# Computed values of volume per atom and density for crystals that contain vanadium

This table presents the volume per atom and density of 9 crystals that contain vanadium. The values were computed with AM05 using VASP. Mean atomic masses are fixed by the chemical formula and therefore require no calculation.

```
crystal              volume per atom (Å³)  density (g/cm³)  mean atomic mass (u)
VPt (P4/mmm)                         13.7           14.924                   123
TaVCN (R3m)                           9.8           10.925                    64
HfTi4Ta2VSi8 (Cmmm)                  14.6            7.158                    63
VWMo2Si8 (I-4m2)                     13.0            6.926                    54
V2Si3Ge (Amm2)                       12.9            5.553                    43
Ta3VO10 (Amm2)                       16.5            5.431                    54
VCu3Se3S (R3m)                       20.7            5.109                    64
TiVSi4 (F222)                        13.0            4.493                    35
VAl3 (I4/mmm)                        14.4            3.802                    33
```

A higher mean atomic mass is usually accompanied by a higher density in this table. An exception is VCu3Se3S compared with VWMo2Si8. Its mean atomic mass is higher: 64 u versus 54 u. Its density is lower: 5.109 g/cm³ versus 6.926 g/cm³. The difference in density between VCu3Se3S and VWMo2Si8 is explained by the space the atoms occupy. The volume per atom of VCu3Se3S is 20.7 Å³ against 13.0 Å³, which more than offsets its heavier atoms.